# Crystals of space group P6_3mc: calculated density and mean nearest-neighbour distance

Calculations with r2SCAN in the unnamed code have given us the density and mean nearest-neighbour distance of 14 crystals of space group P6_3mc, which are set out in the table below. The column for mean atomic mass is derived from the formulas alone and required no calculation.

| crystal | mean atomic mass (u) | density (g/cm³) | mean nearest-neighbour distance (Å) |
|---|---|---|---|
| LaAuPb | 181.0 | 10.990 | 3.0004 |
| LuAuSn | 163.5 | 11.973 | 2.8318 |
| LaAuSn | 151.5 | 9.537 | 2.9395 |
| BiTeF | 118.5 | 7.041 | 2.6990 |
| TiRuWC | 86.2 | 11.311 | 2.2534 |
| NbGaGe2 | 77.0 | 6.651 | 2.5723 |
| ZnSe | 72.2 | 5.271 | 2.4529 |
| La4MnS6O | 68.2 | 5.057 | 2.5339 |
| WMo3N4 | 66.0 | 10.889 | 2.1408 |
| WSiC2 | 59.0 | 8.418 | 1.9311 |
| GaIn3N4 | 58.8 | 6.763 | 2.0256 |
| Ga2InP3 | 57.9 | 4.359 | 2.3924 |
| NaMgSb | 56.4 | 2.889 | 2.9054 |
| Zn4S3O | 46.7 | 4.469 | 2.1185 |

The highest density in the table belongs to LuAuSn (11.973 g/cm³), and the lowest to NaMgSb (2.889 g/cm³). On the whole, crystals with a higher mean atomic mass also tend to have a higher density, although the trend is not without exceptions. This tendency does not hold everywhere. BiTeF has a higher mean atomic mass than WMo3N4 (118.5 u against 66.0 u), yet its density of 7.041 g/cm³ is lower than the 10.889 g/cm³ of WMo3N4. The lower density of BiTeF compared with WMo3N4 comes despite its heavier atoms. The explanation lies in the volume per atom, which is 27.95 Å³ for BiTeF and 10.06 Å³ for WMo3N4, and because density is mass over volume per atom, the extra room outweighs the extra mass.